## Point defects in crystals that contain tungsten: maximum shift of a host atom and gap between filled and empty levels

The maximum shift of a host atom and gap between filled and empty levels shown for the following 11 point defects in crystals that contain tungsten were obtained by calculation, with rev-vdW-DF2 as the method and CP2K 2026.2 as the code.

```
crystal,crystal structure,defect,max. shift of a host atom (Å),gap between filled and empty levels (eV)
W3Se2S4,P3m1,"Se-on-S antisite (site 4 of 4), cell of 36 atoms",0.04,0.82
WMoTe2Se2,P3m1,"Te-on-Se antisite (next to 3 W), cell of 24 atoms",0.06,0.66
WMoS4,P-6m2,"S vacancy (next to 3 W), cell of 23 atoms",0.05,0.48
W3MoS8,Pmm2,"S vacancy (site 1 of 4), cell of 23 atoms",0.05,0.45
WS2,P6_3/mmc,"S vacancy, cell of 23 atoms",0.05,0.44
WMoSe4,P-6m2,"Se vacancy (next to 3 Mo), cell of 23 atoms",0.06,0.23
WMo3Se5S3,P3m1,"S vacancy (site 3 of 3), cell of 35 atoms",0.11,0.08
W2Mo2SeS7,Pm,"S-on-Mo antisite (next to 6 S), cell of 24 atoms",0.07,0.07
WMoTe4,P-6m2,"W interstitial, cell of 25 atoms",2.03,0.00
WMoSe3S,P3m1,"Mo vacancy, cell of 23 atoms",0.07,0.00
W3MoSe6S2,Cm,"Mo interstitial, cell of 25 atoms",1.04,0.00
```

On the whole, the gap between filled and empty levels and the maximum shift of a host atom move in opposite directions: a larger gap between filled and empty levels mostly goes with a smaller maximum shift of a host atom. The trend does not hold for the Te-on-Se antisite in WMoTe2Se2 and the S vacancy in WS2. Although the Te-on-Se antisite in WMoTe2Se2 has a larger gap between filled and empty levels (0.66 eV versus 0.44 eV), its maximum shift of a host atom is larger, at 0.06 Å compared with 0.05 Å.